# Table of volume per atom, elastic constant C13 and elastic constant C11 for crystals of two elements

Calculations with CHGNet 0.3.0, performed in the chgnet package, provide the volume per atom, elastic constant C13 and elastic constant C11 of 8 crystals of two elements, which are shown in the table.

```
crystal           volume per atom (Å³)  C13 (GPa)  C11 (GPa)
GaSb (R-3m)                      30.16         38       56.4
Si2Sn (P3m1)                     25.23         49       93.4
SnO2 (P4_2/mnm)                  12.59        112      171.2
CrB2 (P6/mmm)                     7.47        115      290.5
CaNi5 (P6/mmm)                   13.61        103      191.4
CaPd5 (P6/mmm)                   18.64         84      138.4
NiSn (CsCl type)                 16.44         76       81.6
BP (wurtzite)                    11.69        133      196.5
```

- Of all the entries, CrB2 shows the smallest volume per atom and GaSb the largest, with values of 7.47 Å³ and 30.16 Å³ respectively.
- In general, the volume per atom is smaller where the elastic constant C13 is higher, with some exceptions.
- A case that does not fit is that of CaPd5 and NiSn. The elastic constant C13 is 84 GPa for CaPd5 and 76 GPa for NiSn, and the volume per atom is 18.64 Å³ and 16.44 Å³, so the crystal with the higher elastic constant C13 here has the larger volume per atom.